Each row of the table is one of 10 crystals that contain calcium, and the columns give the onset of strong absorption, refractive index at 193 nm and extinction coefficient at 193 nm. These values were obtained by calculation with r2SCAN (shifted to the r2SCAN0 gap) in VASP.

| crystal | structure | onset of absorption above 10 per μm (eV) | refractive index at 193 nm | extinction coefficient at 193 nm |
|---|---|---|---|---|
| CaF2 | fluorite | 11.1 | 1.5 | 0.00 |
| Ca4H3F5 | P-43m | 7.7 | 1.7 | 0.00 |
| CaHF | half-Heusler | 7.6 | 1.8 | 0.00 |
| Ca4H7F | P-43m | 5.7 | 2.4 | 1.06 |
| CaH2 | fluorite | 5.2 | 2.3 | 1.18 |
| CaAg2SiS4 | I222 | 4.4 | 2.8 | 1.32 |
| CaAgAuSiS4 | C2 | 4.4 | 2.8 | 1.59 |
| Ca2Ag3AuSi2S8 | P2 | 4.4 | 2.8 | 1.32 |
| Ca2AgAu3Si2S8 | P2 | 4.2 | 2.6 | 1.65 |
| CaAu2SiS4 | I222 | 4.1 | 2.6 | 1.63 |

There is a tendency here, though not a strict law. A higher extinction coefficient at 193 nm generally goes with a lower onset of strong absorption. The trend breaks for Ca2AgAu3Si2S8 and CaAu2SiS4: Ca2AgAu3Si2S8 has a higher extinction coefficient at 193 nm (1.65, against 1.63 for CaAu2SiS4), but the onset of strong absorption of Ca2AgAu3Si2S8 is higher, at 4.2 eV against 4.1 eV. A mean extinction coefficient at 193 nm of 0.27 for the 4 crystals that contain fluorine stands against 1.45 for all the others.